Listed here are 8 crystals of space group P4/mbm with their volume per atom, formation energy and band gap. The values come from calculations with PBEsol, run in VASP 6.6.1. The mean atomic mass is not a calculated result. It follows from the chemical formula.

| crystal | volume per atom (Å³) | formation energy (eV/atom) | band gap (eV) | mean atomic mass (u) |
|---|---|---|---|---|
| Mo3C2 | 10.8 | 0.18 | 0.000 | 62.37 |
| Mo3B2 | 11.2 | -0.43 | 0.000 | 61.89 |
| Pr2SnPb2 | 29.8 | -0.44 | 0.000 | 162.99 |
| La3Si2 | 26.8 | -0.66 | 0.000 | 94.58 |
| Sr2TiSnO6 | 12.5 | -2.81 | 2.001 | 43.78 |
| Sr2ZrSnO6 | 13.5 | -2.88 | 2.961 | 48.12 |
| Sr2HfSnO6 | 13.4 | -2.93 | 2.968 | 56.84 |
| La2AlGaO6 | 11.2 | -3.13 | 3.466 | 47.05 |

The formation energy and the band gap mostly move in opposite directions in this table.